For each of 13 sheets that contain antimony, the file records the ionisation energy and electron affinity as calculated with PBEsol using VASP. The crystal structures had been relaxed beforehand with PBE, not with the method used for these calculations.

| crystal | ionisation energy (eV) | electron affinity (eV) |
|---|---|---|
| BiSbTe2Se | 5.252 | 4.62 |
| GeSnSb4Te8 | 4.816 | 4.34 |
| BiSbTeSe2 | 5.698 | 4.90 |
| BiSb3Te2Se4 | 5.623 | 4.87 |
| BiSb5Te3Se6 | 5.603 | 4.87 |
| Sb2Te2S | 5.077 | 4.41 |
| GaBi2SbTe6 | 5.129 | 4.82 |
| BiSb3Te6 | 4.549 | 4.01 |
| InSbTe2Se | 5.088 | 4.98 |
| GeBiSbTe4 | 5.124 | 4.31 |
| Bi4Sb2Te3Se6 | 5.743 | 4.92 |
| Sb2TeSe2 | 5.571 | 4.87 |
| BiSb3Te2Se2S2 | 5.795 | 4.91 |

At 5.795 eV, the ionisation energy of BiSb3Te2Se2S2 is the highest in the table, whereas that of BiSb3Te6, at 4.549 eV, is the lowest. In most cases, the entries with a larger electron affinity are also those with a higher ionisation energy.

InSbTe2Se and BiSb3Te2Se4 go against this tendency. The electron affinity of InSbTe2Se is larger (4.98 eV compared with 4.87 eV), but its ionisation energy, at 5.088 eV, is lower than the 5.623 eV of BiSb3Te2Se4. The mean ionisation energy is 5.547 eV for the 8 crystals that contain selenium and 4.939 eV for those that do not.